**Calculated volume per atom and formation energy of crystals that contain antimony**

Listed below are 13 crystals that contain antimony together with their volume per atom and formation energy. Each value comes from a calculation with MACE-MPA-0 in MACE.

```
crystal          structure  volume per atom (Å³)  formation energy (eV/atom)
Rb2La2Sb2O            Imm2                32.334                     −1.2464
MoSbN               P4/nmm                17.331                      0.4061
Bi2Sb2PClO4             Cm                19.386                     −1.0264
Ta4Sb3AsO16             P2                14.146                     −2.3939
ZnSiSbAs        I2_12_12_1                25.189                     −0.0584
InBSbN                 R3m                18.064                      0.1033
TiRuSb        half-Heusler                19.207                     −0.5096
Al3SbAsP                Cm                24.157                     −0.3999
AlIn2TlSb4           P-4m2                34.898                     −0.0616
Al3InSb2As2           Amm2                27.855                     −0.2459
AlInSbP                R3m                27.417                     −0.2371
AlGa2Sb3             I-4m2                29.814                     −0.1651
Ga3B2SbAs3N3          P31m                15.384                     −0.0140
```

Of the crystals in the table, AlIn2TlSb4 has the largest volume per atom, at 34.898 Å³, and Ta4Sb3AsO16 has the smallest, at 14.146 Å³. In this table, the formation energy and the volume per atom show no clear relation to each other. The 5 crystals that contain aluminium have a mean volume per atom of 28.828 Å³. For the others, the mean is 20.130 Å³.